This table holds distance to the site's neighbours and substitution energy for 14 gallium-doped crystals that contain germanium. The calculations used PBE as implemented in GPAW.

| crystal | crystal structure | defect | mean distance to neighbours (Å) | substitution energy (eV) |
|---|---|---|---|---|
| SiGe2C | P3m1 | Ga-doped, cell of 36 atoms | 2.03 | 0.089 |
| Si3Ge3C2 | R3m | Ga-doped, cell of 32 atoms | 2.28 | −0.710 |
| SnGeSiC | R3m | Ga-doped, cell of 32 atoms | 2.35 | 0.270 |
| Si4Ge | R-3m | Ga-doped, cell of 30 atoms | 2.42 | 0.525 |
| Si8GeSn | R3m | Ga-doped, cell of 40 atoms | 2.42 | −0.362 |
| Si3Ge | P3m1 | Ga-doped, cell of 36 atoms | 2.42 | 0.321 |
| SiGe3 | P3m1 | Ga-doped, cell of 32 atoms | 2.44 | 0.244 |
| SiGe | P-3m1 | Ga-doped, cell of 36 atoms | 2.45 | 0.200 |
| Si14GeSn | P-42m | Ga-doped, cell of 32 atoms | 2.45 | 0.512 |
| SiGe5 | P3m1 | Ga-doped, cell of 24 atoms | 2.48 | 0.094 |
| SiGe3Sn2 | P3m1 | Ga-doped, cell of 24 atoms | 2.49 | −0.149 |
| SiGe2Sn | R3m | Ga-doped, cell of 28 atoms | 2.52 | −0.268 |
| BaAlGe | P-6m2 | Ga-doped, +2.25% biaxial strain in the (0001) plane, cell of 24 atoms | 2.60 | −0.180 |
| WGe2 | I4/mmm | Ga-doped, cell of 27 atoms | 2.75 | −0.210 |

In substitution energy, Ga-doped Si3Ge3C2 sits at the bottom with −0.710 eV. Ga-doped Si4Ge sits at the top with 0.525 eV. There is no clear trend between substitution energy and distance to the site's neighbours among these crystals. Defect energies are for neutral defects, with atoms exchanged with the pure elements.